**Crystals with the rock-salt structure: calculated mean nearest-neighbour distance and density of states near the Fermi level**

The table below lists the calculated mean nearest-neighbour distance and density of states near the Fermi level of 12 crystals with the rock-salt structure. All values were obtained with PW91 in GPAW.

```
crystal	mean nearest-neighbour distance (Å)	DOS within 0.2 eV of the Fermi level (states/eV per atom)
TaC	2.239	0.3
NbC	2.239	0.4
HfC	2.328	0.1
ZrB	2.450	0.6
SnP	2.794	0.3
YSe	2.880	0.5
LaS	2.941	0.6
LaSe	3.052	0.6
BiSe	3.078	0.7
CeTe	3.180	4.3
LaTe	3.240	0.7
BiTe	3.244	0.8
```

Along LaS 2.941 Å, LaSe 3.052 Å, LaTe 3.240 Å, a series in which a single element moves down its group, the mean nearest-neighbour distance increases step by step. In general, the mean nearest-neighbour distance is larger where the density of states near the Fermi level is higher, although the trend is not strict. The trend does not hold for ZrB and YSe. Although the density of states near the Fermi level of ZrB, 0.6 states/eV per atom, is higher than that of YSe, 0.5 states/eV per atom, its mean nearest-neighbour distance is smaller, at 2.450 Å against 2.880 Å.